The following table holds calculated values. It gives the density, elastic constant C13, minimum optical phonon frequency and elastic constant C12 for 9 crystals of space group P4/nmm. The calculations used PET-OMAD-S in UPET.

| crystal | density (g/cm³) | C13 (GPa) | min. optical phonon at Γ (cm⁻¹) | C12 (GPa) |
|---|---|---|---|---|
| SrMgSi | 3.09 | 25.3 | 99 | 11 |
| BaGa2 | 5.72 | 16.6 | 64 | 15 |
| CsKS | 3.27 | 15.0 | 44 | 7 |
| AgMo | 10.46 | 138.2 | 84 | 173 |
| LiAl2Ag2 | 4.97 | 64.8 | 39 | 78 |
| BaAgSF | 6.07 | 41.5 | 47 | 34 |
| NaFeAs | 4.96 | 30.7 | 132 | 29 |
| BaAl2 | 3.78 | 21.9 | 80 | 11 |
| RbCdSb | 5.36 | 12.9 | 38 | 10 |

Among these crystals, the density is highest for AgMo (10.46 g/cm³). It is lowest for SrMgSi (3.09 g/cm³). Where the density is higher, the elastic constant C12 is usually higher too. BaGa2 and LiAl2Ag2 form an exception. BaGa2 has the higher density of the two, with 5.72 g/cm³ against 4.97 g/cm³. Its elastic constant C12, however, is lower, with 15 GPa against 78 GPa.